## Calculated minimum direct gap, density and mean nearest-neighbour distance of crystals of two elements

The table lists the minimum direct gap, density and mean nearest-neighbour distance of 8 crystals of two elements, calculated with r2SCAN+rVV10 in VASP 6.6.1.

```
crystal          minimum direct gap (eV)  density (g/cm³)  mean nearest-neighbour distance (Å)
BeS (NiAs type)                     4.04            2.768                               2.3098
Hf3N4 (I-43d)                       2.29            9.248                               2.0448
HgO (Pnma)                          1.74           11.172                               2.0604
InSe (C2/m)                         1.59            6.009                               2.6800
GaSe (R3m)                          1.40            5.018                               2.4461
RuSb2 (Pnnm)                        0.61            8.944                               2.6352
CdSb (Pbca)                         0.58            6.708                               2.8164
ZrI2 (Pmn2_1)                       0.40            5.909                               2.9363
```

ZrI2 has the largest mean nearest-neighbour distance in the table, 2.9363 Å. Hf3N4 has the smallest mean nearest-neighbour distance, 2.0448 Å. Crystals with a larger mean nearest-neighbour distance mostly have a smaller minimum direct gap. The tendency does not hold for BeS against Hf3N4. With a mean nearest-neighbour distance of 2.3098 Å against 2.0448 Å, BeS still has a minimum direct gap of 4.04 eV, which is larger than the 2.29 eV of Hf3N4.